## Computed density of states near the Fermi level, work function and maximum atomic spin moment for films that contain oxygen

For 12 films that contain oxygen, the density of states near the Fermi level, work function and maximum atomic spin moment were calculated with r2SCAN in VASP. The results are given in the following table. All crystal structures had been relaxed with PBEsol before the present calculations were made.

\begin{tabular}{lrrrrr}
\hline
crystal & crystal structure & film & DOS within 0.2 eV of the Fermi level (states/eV per atom) & work function (eV) & max. spin moment of an atom (μB) \\
\hline
CrCo2Pd3O6(010) & C2/m & 12.8 Å & 0.2 & 4.7 & 2.76 \\
TiVO4(100) & P-42\_1m & 4.6 Å & 0.3 & 5.5 & 0.94 \\
Cr5S4O6(001) & – & 7 Å, S at the surface & 0.3 & 5.7 & 2.78 \\
TiCoO3(0001) & R-3 & 13.8 Å & 0.3 & 4.6 & 2.65 \\
V5Se2O8(100) & – & 11 Å, Se at the surface & 0.4 & 5.4 & 1.41 \\
VO2(001) & P4\_2/mnm & 5.6 Å & 0.4 & 5.1 & 1.14 \\
Cr5Se4O6(001) & – & 7 Å, Se at the surface & 0.4 & 5.1 & 2.79 \\
Ti8Cr4C3O3(110) & – & 7 Å, Cr at the surface & 0.4 & 3.5 & 3.15 \\
Ti8Mn4C3O3(110) & – & 7 Å, Mn at the surface & 0.5 & 3.2 & 3.70 \\
Ti8V4C3O3(110) & – & 7 Å, V at the surface & 0.5 & 3.3 & 2.01 \\
VAlO3(0001) & R-3 & 9.1 Å & 0.6 & 3.5 & 1.81 \\
Fe2O3(0001) & R-3c & 8.8 Å & 0.6 & 3.3 & 3.73 \\
\hline
\end{tabular}

In general, crystals with a larger work function have a lower density of states near the Fermi level, although the relation is not strict. The tendency is not followed by V5Se2O8(100) and TiCoO3(0001). Here V5Se2O8(100) has the larger work function, 5.4 eV compared with 4.6 eV, while its density of states near the Fermi level of 0.4 states/eV per atom is higher than the value of 0.3 states/eV per atom for TiCoO3(0001). A mean work function of 3.3 eV is obtained for the 3 crystals that contain carbon, against 4.8 eV for all others. At 5.7 eV, the work function of Cr5S4O6(001) is the largest in this set. That of Ti8Mn4C3O3(110), at 3.2 eV, is the smallest.